For 11 films that contain tin, we calculated the electron affinity, ionisation energy and band gap with LDA in GPAW, and the results are collected in the table below. The crystal structures used here had previously been relaxed with PBE.

| crystal | crystal structure | film | electron affinity (eV) | ionisation energy (eV) | band gap (eV) |
|---|---|---|---|---|---|
| GeSnO4(010) | Cmmm | 13.3 Å | 7.05 | 7.778 | 0.73 |
| HfSnO4(100) | Cmmm | 10.3 Å | 6.68 | 7.630 | 0.95 |
| SnO2(001) | rutile | 8.1 Å | 6.34 | 6.498 | 0.15 |
| SnF2(001) | P4_12_12 | 8.5 Å | 1.99 | 5.948 | 3.95 |
| Si3GeSn2C4(11-20) | P3m1 | 3.4 Å | 4.00 | 4.824 | 0.83 |
| SnPbSe2(100) | P4/nmm | 6.5 Å | 4.33 | 4.811 | 0.48 |
| SiSn(100) | Pmma | 6.3 Å, H-capped | 3.43 | 4.695 | 1.26 |
| SnC(110) | zinc blende | 9.0 Å, H-capped | 2.98 | 4.688 | 1.71 |
| GeSnSb2Te5(010) | Cm | 6.2 Å | 3.90 | 4.659 | 0.76 |
| GeSn(110) | zinc blende | 11.0 Å, H-capped | 4.41 | 4.605 | 0.20 |
| SiGe4Sn(11-20) | P3m1 | 8.3 Å, H-capped | 3.68 | 4.518 | 0.83 |

Crystals with a larger band gap tend to have a smaller electron affinity. For HfSnO4(100) and SnPbSe2(100), the trend does not hold: the band gap is 0.95 eV for HfSnO4(100) and 0.48 eV for SnPbSe2(100), whereas the electron affinity is 6.68 eV and 4.33 eV, respectively, so the electron affinity of HfSnO4(100) is larger. Nor does the tendency hold for GeSnO4(010) and SnO2(001). Here the band gap of GeSnO4(010), 0.73 eV, is larger than the 0.15 eV of SnO2(001), but the corresponding electron affinity values are 7.05 eV and 6.34 eV, so the electron affinity of GeSnO4(010) is larger.